The table below lists volume per atom and density for 8 crystals of space group P6_3mc, calculated with PET-MAD-S 1.6 in UPET. The average atomic mass column is taken from the chemical formula, not computed.

| crystal | volume per atom (Å³) | mean atomic mass (u) | density (g/cm³) |
|---|---|---|---|
| SrIn2SbP | 30.2 | 94.00 | 5.170 |
| AlGa2As3 | 22.9 | 65.20 | 4.734 |
| TaC | 14.0 | 96.48 | 11.462 |
| Ga2InN3 | 12.7 | 49.38 | 6.438 |
| TaSiC2 | 12.3 | 58.26 | 7.887 |
| NbSiC2 | 12.3 | 36.25 | 4.914 |
| VSiC2 | 10.9 | 25.76 | 3.911 |
| WN | 10.1 | 98.92 | 16.286 |

The highest density in the table belongs to WN (16.286 g/cm³), the lowest to VSiC2 (3.911 g/cm³). In most cases, the crystal with the higher density also has the higher mean atomic mass. Ga2InN3 and AlGa2As3 do not fit the tendency. The density of Ga2InN3 is higher (6.438 g/cm³ against 4.734 g/cm³), while its mean atomic mass is lower (49.38 u against 65.20 u). The volume per atom explains it. AlGa2As3 has 22.9 Å³ per atom and Ga2InN3 has 12.7 Å³. That is enough to make AlGa2As3 the less dense of the two despite its heavier atoms. The substitution series VSiC2 3.911 g/cm³, NbSiC2 4.914 g/cm³, TaSiC2 7.887 g/cm³ shows density rising with every step down the group.